### Distance to the site's neighbours, change in volume per atom and substitution energy of zirconium-doped crystals

For each of 7 zirconium-doped crystals, the workflow calculated the distance to the site's neighbours, change in volume per atom and substitution energy with PET-MAD-S 1.6, using UPET 0.3.1. The results are collected in the following table.

```
crystal  crystal structure                                                                defect  mean distance to neighbours (Å)  change in volume (%)  substitution energy (eV)
Hf2Au               I4/mmm  Zr-doped, −0.75% biaxial strain in the (001) plane, cell of 27 atoms                           3.0845                   0.1                       0.0
TiCuSb            P6_3/mmc                                            Zr-doped, cell of 36 atoms                           3.0428                   1.7                      -0.5
Pd                     fcc                                            Zr-doped, cell of 27 atoms                           2.7737                   1.6                      -4.2
TaNbRu2             P4/mmm                                            Zr-doped, cell of 32 atoms                           2.7194                   0.4                      -0.4
TiRu             CsCl type                                            Zr-doped, cell of 32 atoms                           2.7146                   1.3                       0.5
MoSi2               P6_222                                            Zr-doped, cell of 27 atoms                           2.6766                   2.4                       0.4
TiSiC2              P6_3mc                                            Zr-doped, cell of 32 atoms                           2.1255                   1.9                       0.8
```

Of the crystals in the table, Zr-doped TiSiC2 has the highest substitution energy, at 0.8 eV, and Zr-doped Pd the lowest substitution energy, at -4.2 eV. The two properties tend to move in opposite directions: where the substitution energy is higher, the distance to the site's neighbours is usually smaller. The tendency does not hold for Zr-doped Hf2Au and Zr-doped Pd. Here the crystal with the higher substitution energy is Zr-doped Hf2Au (0.0 eV against -4.2 eV), but the distance to the site's neighbours of Zr-doped Hf2Au (3.0845 Å) is larger than that of Zr-doped Pd (2.7737 Å).